For 10 films that contain molybdenum, the mean nearest-neighbour distance and surface energy given below were calculated with EAM in LAMMPS.

```
crystal      crystal structure    film  mean nearest-neighbour distance (Å)  surface energy (J/m²)
Ni3Mo(100)                Pmmn   8.5 Å                               2.4505                   1.69
WMo2(001)                 Fmmm  20.0 Å                               2.7262                   2.06
TaMo(110)            CsCl type   4.5 Å                               2.7150                   2.14
W3Mo(010)                 Cmmm   8.9 Å                               2.7166                   2.47
TaMo2(100)                Fmmm   7.9 Å                               2.7287                   2.47
Ti2Mo5(001)               C2/m  13.9 Å                               2.7216                   2.57
WMo(100)                  Cmmm   7.9 Å                               2.7219                   2.77
W2Mo5(001)                C2/m  15.5 Å                               2.6869                   2.83
W5Mo(100)                 C2/m   4.7 Å                               2.7147                   3.07
W4Mo(100)                 C2/m   6.4 Å                               2.6751                   3.10
```

The surface energy ranges from 1.69 J/m² for Ni3Mo(100) to 3.10 J/m² for W4Mo(100). The surface energy and the mean nearest-neighbour distance show no clear relation in this table. The 6 crystals that contain tungsten have a mean surface energy of 2.72 J/m², the others one of 2.22 J/m².